This page collects calculated values of density, volume per atom and band gap for 7 crystals of space group C2/c. All calculations were carried out in the unnamed plane-wave code with rVV10.

| crystal | density (g/cm³) | volume per atom (Å³) | band gap (eV) |
|---|---|---|---|
| SiF4 | 2.5 | 13.903 | 7.5 |
| PbF4 | 7.2 | 13.060 | 1.2 |
| CBr4 | 3.9 | 28.494 | 2.3 |
| GeF4 | 3.5 | 14.275 | 5.0 |
| CF4 | 2.3 | 12.562 | 9.0 |
| CCl4 | 2.1 | 23.843 | 4.0 |
| SnF4 | 5.4 | 11.985 | 2.7 |

The highest density in the table belongs to PbF4 (7.2 g/cm³), and the lowest to CCl4 (2.1 g/cm³). Taken as a whole, the entries with a higher density show a smaller band gap in most cases. The trend does not hold for SiF4 and CCl4. Although the density of SiF4 is higher (2.5 g/cm³ compared with 2.1 g/cm³), its band gap of 7.5 eV is larger than the 4.0 eV of CCl4.